Calculated maximum gap near the Fermi level, substitution energy and distance to the site's neighbours for magnesium-doped crystals

The table holds calculated maximum gap near the Fermi level, substitution energy and distance to the site's neighbours for 11 magnesium-doped crystals. All runs used PBEsol in Quantum ESPRESSO 7.5.

| crystal | crystal structure | defect | max. gap near the Fermi level (eV) | substitution energy (eV) | mean distance to neighbours (Å) |
|---|---|---|---|---|---|
| CsCdF3 | cubic perovskite | Mg-doped, cell of 35 atoms | 3.472 | -3.958 | 2.0488 |
| Ga3InO6 | R3 | Mg-doped, cell of 40 atoms | 2.329 | 0.247 | 2.0934 |
| Al2AsP | R3m | Mg-doped, +0.5% biaxial strain in the (0001) plane, cell of 28 atoms | 1.224 | 1.077 | 2.5393 |
| YCuO2 | R-3m | Mg-doped, cell of 28 atoms | 1.788 | -0.901 | 1.9214 |
| Ga2InN3 | Cmc2_1 | Mg-doped, cell of 24 atoms | 1.129 | -0.202 | 2.0845 |
| Li2TaNbO6 | R3 | Mg-doped, cell of 40 atoms | 3.294 | 0.056 | 2.1119 |
| BaLiF3 | cubic perovskite | Mg-doped, cell of 40 atoms | 6.661 | 2.207 | 1.9587 |
| AlP | zinc blende | Mg-doped, cell of 32 atoms | 1.438 | 1.271 | 2.4906 |
| Ga2O3 | R-3c | Mg-doped, cell of 40 atoms | 2.856 | 0.437 | 2.0666 |
| Al2InAs3 | P3m1 | Mg-doped, −1% biaxial strain in the (0001) plane, cell of 24 atoms | 0.801 | 0.537 | 2.5477 |
| Na3Sb | P6_3/mmc | Mg-doped, cell of 24 atoms | 0.301 | 0.990 | 3.3273 |

I see a tendency for a larger maximum gap near the Fermi level to go with a smaller distance to the site's neighbours. It is not without exceptions. I note an exception in Mg-doped Li2TaNbO6 and Mg-doped YCuO2. The maximum gap near the Fermi level is 3.294 eV for Mg-doped Li2TaNbO6 and 1.788 eV for Mg-doped YCuO2, and the distance to the site's neighbours is 2.1119 Å and 1.9214 Å, so the distance to the site's neighbours of Mg-doped Li2TaNbO6 is larger. Likewise, Mg-doped AlP and Mg-doped Ga2InN3 do not follow the pattern. The larger maximum gap near the Fermi level belongs to Mg-doped AlP (1.438 eV vs. 1.129 eV for Mg-doped Ga2InN3), while the distance to the site's neighbours of Mg-doped AlP, 2.4906 Å, is larger than that of Mg-doped Ga2InN3, 2.0845 Å. Of all entries, Mg-doped BaLiF3 shows the largest maximum gap near the Fermi level, 6.661 eV. At the other end is Mg-doped Na3Sb, with 0.301 eV. Mean maximum gap near the Fermi level: 1.154 eV for the 3 crystals that contain aluminium, 2.729 eV for all others.